## Point defects in crystals that contain titanium and their substitution energy, change in volume per atom and distance to the site's neighbours

The table below lists the substitution energy, change in volume per atom and distance to the site's neighbours of 11 point defects in crystals that contain titanium, as calculated with r2SCAN+D3(BJ) in the unnamed plane-wave code.

```
crystal     crystal structure                      defect  substitution energy (eV)  change in volume (%)  mean distance to neighbours (Å)
TiO2                 I4_1/amd  Cu-doped, cell of 54 atoms                    10.543                −0.299                            1.917
SrTiO3                 I4/mcm   C-doped, cell of 40 atoms                     8.720                 1.611                            2.067
CaTiO3                   Pnma  Bi-doped, cell of 40 atoms                     8.669                 3.889                            2.155
TiAl2O5                  Cmcm  Zn-doped, cell of 48 atoms                     6.431                 1.212                            2.022
TiSe2               CdI2 type  Te-doped, cell of 27 atoms                     4.339                 3.626                            2.701
TiTe2               CdI2 type  Ga-doped, cell of 27 atoms                     2.479                 1.046                            2.803
ZrTiSe4                  P2/m  As-doped, cell of 24 atoms                     1.939                −1.545                            2.603
ZrTiS4                  P-3m1  Nb-doped, cell of 24 atoms                     1.871                −2.601                            2.473
TiS2                CdI2 type  Nb-doped, cell of 27 atoms                     1.035                 0.048                            2.450
Hf2TiTaSe8               C2/m  Te-doped, cell of 36 atoms                     0.835                 1.177                            2.820
TiPt3Se7S                  Pm  Cl-doped, cell of 24 atoms                     0.536                −0.471                            2.544
```

- In general, a higher substitution energy goes together with a smaller distance to the site's neighbours.
- Compare Te-doped TiSe2 with Nb-doped TiS2. The substitution energy is higher for Te-doped TiSe2 (4.339 eV, against 1.035 eV), while the distance to the site's neighbours of Te-doped TiSe2 is larger (2.701 Å, against 2.450 Å).
- Separating the 4 crystals that contain oxygen from the others gives mean distances to the site's neighbours of 2.040 Å and 2.628 Å, respectively.

Here the defects are neutral, and the energies are for atoms exchanged with the pure elements.